How crystals that contain indium compare in band gaps

What follows are the calculated band gaps of 10 crystals that contain indium. The method was HSE06+D4, and the program was the unnamed code. A separate method, PBE, was used to relax the structures first. The mean atomic mass is not a computed result. It follows directly from each formula.

```
crystal            band gap (eV)  mean atomic mass (u)
Cs2InCuI6 (Fm-3m)           0.00                 120.6
InSb (NiAs type)            0.00                 118.3
InSb (Immm)                 0.00                 118.3
InSb (I-4m2)                0.00                 118.3
InN (wurtzite)              0.56                  64.4
GaIn2N3 (Cm)                1.06                  56.9
InCu7O4 (C2/m)              1.33                  52.0
AlGaIn2O6 (Cm)              3.02                  42.2
AlInCu2O4 (P-3m1)           1.96                  41.6
MgAlInO4 (R3m)              4.06                  32.9
```

As a rule, the band gap is smaller where the mean atomic mass is higher. AlGaIn2O6 and AlInCu2O4 go against this tendency. AlGaIn2O6 has the higher mean atomic mass, 42.2 u against 41.6 u. Yet its band gap is larger, 3.02 eV against 1.96 eV. Among the crystals, 3 contain aluminium. Their mean band gap is 3.01 eV, compared with 0.42 eV for the others.

Calculations like these cannot tell whether every one of these crystals can actually be made. Some of them exist only on paper.